### Crystals of space group R3m that contain tin: elastic constant C33, estimated Vickers hardness and mean nearest-neighbour distance

This table covers 11 crystals of space group R3m that contain tin and gives elastic constant C33, estimated Vickers hardness and mean nearest-neighbour distance for each. The values come from PET-MAD-S 1.6 calculations run in UPET 0.3.1.

```
crystal   C33 (GPa)  estimated Vickers hardness (GPa)  mean nearest-neighbour distance (Å)
SiGeSn2         106                                 4                               2.5957
Si4GeSn5        114                                 4                               2.5633
Si2GeSn2        113                                 5                               2.5380
Ge4Sn7C3        147                                 5                               2.3820
GeSn2C          162                                 5                               2.3166
Si6Ge7Sn        149                                 6                               2.4137
Si6GeSn         153                                 7                               2.4078
Si9Sn           169                                 7                               2.3730
Si12GeSn        169                                 7                               2.3721
Si4SnC5         475                                22                               1.9008
Si6SnC7         485                                23                               1.8969
```

- Mean nearest-neighbour distance and elastic constant C33 run in opposite directions, as a rule. A larger mean nearest-neighbour distance mostly comes with a lower elastic constant C33.
- Si9Sn and GeSn2C go against this. Si9Sn has the larger mean nearest-neighbour distance (2.3730 Å against 2.3166 Å) but the higher elastic constant C33 (169 GPa against 162 GPa).
- The largest mean nearest-neighbour distance belongs to SiGeSn2 (2.5957 Å), and the smallest mean nearest-neighbour distance to Si6SnC7 (1.8969 Å).